The table below lists 7 point defects in crystals that contain cobalt with their maximum atomic spin moment and distance to the site's neighbours. All values were calculated with PBE in VASP.

| crystal | crystal structure | defect | max. spin moment of an atom (μB) | mean distance to neighbours (Å) |
|---|---|---|---|---|
| Co2NiCu3 | P-3m1 | 12.5% Pd | 1.701 | 2.56 |
| Co | P6_3/mmc | 2.78% Fe | 2.594 | 2.50 |
| NbCo2 | I4_1/amd | 25% Mn, −1% biaxial strain in the (001) plane | 1.728 | 2.37 |
| FeCo | CsCl type | 12.5% Pd | 2.808 | 2.55 |
| Co2Ni9Pt | P4/mmm | 11.1% Cu | 1.788 | 2.51 |
| Al2CoPt | P4/mmm | 25% Pd | 0.809 | 2.79 |
| Co3Ir | P6_3/mmc | Pd-doped, cell of 24 atoms | 1.635 | 2.59 |

Looking at the maximum atomic spin moment column, the values range from 0.809 μB for Al2CoPt with 25% Pd up to 2.808 μB for FeCo with 12.5% Pd. On the whole, a larger distance to the site's neighbours tends to come with a smaller maximum atomic spin moment. This does not hold for FeCo with 12.5% Pd and NbCo2 with 25% Mn. The distance to the site's neighbours of FeCo with 12.5% Pd is larger (2.55 Å against 2.37 Å), but its maximum atomic spin moment of 2.808 μB is larger than the 1.728 μB of NbCo2 with 25% Mn. Compare Co with 2.78% Fe and Co2Ni9Pt with 11.1% Cu: with a distance to the site's neighbours of 2.50 Å and 2.51 Å, they are very close, yet the maximum atomic spin moment is 2.594 μB for one and 1.788 μB for the other.